The mean nearest-neighbour distance, density of states near the Fermi level and surface energy of films with (110) faces

The following table gives the mean nearest-neighbour distance, density of states near the Fermi level and surface energy of 14 films with (110) faces. Every value in it was calculated with PBEsol in VASP 6.6.1.

<table>
<tr><th>crystal</th><th>crystal structure</th><th>film</th><th>mean nearest-neighbour distance (Å)</th><th>DOS within 0.2 eV of the Fermi level (states/eV per atom)</th><th>surface energy (J/m²)</th></tr>
<tr><td>NaLiO4(110)</td><td>P2/m</td><td>7.6 Å</td><td>1.622</td><td>0.97</td><td>0.220</td></tr>
<tr><td>LaC2(110)</td><td>I4/mmm</td><td>13.8 Å</td><td>1.737</td><td>0.31</td><td>0.639</td></tr>
<tr><td>MoC(110)</td><td>zinc blende</td><td>8.2 Å</td><td>1.960</td><td>0.61</td><td>2.070</td></tr>
<tr><td>HfTiCN(110)</td><td>P4/mmm</td><td>4.4 Å</td><td>2.119</td><td>0.32</td><td>1.861</td></tr>
<tr><td>NiCuSi(110)</td><td>half-Heusler</td><td>5.7 Å</td><td>2.285</td><td>0.58</td><td>1.635</td></tr>
<tr><td>Ni2Pt(110)</td><td>I4/mmm</td><td>9.3 Å</td><td>2.434</td><td>1.61</td><td>2.407</td></tr>
<tr><td>RuSi(110)</td><td>CsCl type</td><td>10.3 Å</td><td>2.473</td><td>0.35</td><td>1.929</td></tr>
<tr><td>Ru2SiGe(110)</td><td>P4/mmm</td><td>6.3 Å</td><td>2.490</td><td>0.60</td><td>1.766</td></tr>
<tr><td>AlFe(110)</td><td>CsCl type</td><td>4.0 Å</td><td>2.524</td><td>1.02</td><td>2.081</td></tr>
<tr><td>MoSiGe(110)</td><td>I4mm</td><td>9.2 Å</td><td>2.553</td><td>0.55</td><td>2.170</td></tr>
<tr><td>TaRe2(110)</td><td>I4/mmm</td><td>6.7 Å</td><td>2.630</td><td>0.96</td><td>3.034</td></tr>
<tr><td>MnAu4(110)</td><td>I4/m</td><td>13.6 Å</td><td>2.765</td><td>0.39</td><td>1.423</td></tr>
<tr><td>Al(110)</td><td>fcc</td><td>9.9 Å</td><td>2.783</td><td>0.51</td><td>1.182</td></tr>
<tr><td>LuYMgAl(110)</td><td>F-43m</td><td>10.2 Å</td><td>3.080</td><td>0.88</td><td>1.219</td></tr>
</table>

If we sort the table by mean nearest-neighbour distance, NaLiO4(110) comes at one end with 1.622 Å and LuYMgAl(110) at the other with 3.080 Å. I can make out no clear relation between mean nearest-neighbour distance and surface energy in this table.